Sheets that contain gallium: effective hole mass, effective electron mass and band gap

For 6 sheets that contain gallium, the effective hole mass, effective electron mass and band gap were calculated with PBE+D3(BJ) in CP2K, and the results are collected in the table.

| crystal | form | hole mass (mₑ) | electron mass (mₑ) | band gap (eV) |
|---|---|---|---|---|
| GaInTeSe | 3 layers | 1.3 | 0.15 | 0.65 |
| Ga2TeSe | 2 layers | 0.7 | 0.25 | 1.20 |
| GaIn3Te2Se2 | 2 layers | 1.6 | 0.16 | 0.70 |
| AlGaIn2Te2Se2 | single layer | 0.2 | 0.19 | 1.23 |
| GaSe | 4 layers | 1.8 | 0.13 | 1.10 |
| GaIn3Se4 | 2 layers | 2.1 | 0.15 | 1.03 |

The effective hole mass and the effective electron mass broadly move in opposite directions: where the effective hole mass is larger, the effective electron mass is mostly smaller. One counterexample is Ga2TeSe, whose effective hole mass of 0.7 mₑ is larger than that of AlGaIn2Te2Se2 (0.2 mₑ), although its effective electron mass, 0.25 mₑ, is larger than the 0.19 mₑ of AlGaIn2Te2Se2. Of the crystals in the table, GaIn3Se4 has the largest effective hole mass at 2.1 mₑ, and AlGaIn2Te2Se2 has the smallest, at 0.2 mₑ.